Crystals of three elements: calculated minimum optical phonon frequency, shear modulus and elastic constant C33

In the table that follows, each of 9 crystals of three elements is listed with its minimum optical phonon frequency, shear modulus and elastic constant C33, as calculated in MACE 0.3.16 with MACE-MPA-0.

```
crystal              min. optical phonon at Γ (cm⁻¹)  shear modulus (GPa)  C33 (GPa)
Co2NiRu (R3m)                                  92.28               118.58     403.65
Pb3Te2S (I4/mmm)                              -83.22                19.72      90.49
VGaC2 (R3m)                                   127.58                59.93     278.99
GaAlSb2 (P-4m2)                                63.38                25.76      72.67
Co2Ni3O5 (R-3m)                                97.38               103.74     331.55
VCrO3 (R-3)                                   199.51                78.02     284.18
Mn4C3O (R-3m)                                  60.35                63.21     201.77
BPO4 (I-4)                                    207.48                60.91     148.17
Sc5NiSb3 (P6_3/mcm)                           -38.38                37.70     101.43
```

The shear modulus is highest for Co2NiRu, at 118.58 GPa, and lowest for Pb3Te2S, at 19.72 GPa. As a rule, though not without exceptions, a higher elastic constant C33 goes together with a higher shear modulus in this table. A case that runs against it is Pb3Te2S, whose elastic constant C33 of 90.49 GPa exceeds the 72.67 GPa of GaAlSb2, while its shear modulus of 19.72 GPa is lower than the value for GaAlSb2, 25.76 GPa. Among the crystals, 3 contain nickel. Their mean shear modulus is 86.67 GPa, against 51.26 GPa for the others. A reader working through the table will find that a few phonon frequencies are negative. Each of these represents an imaginary frequency, and so the corresponding structure is not stable in this form.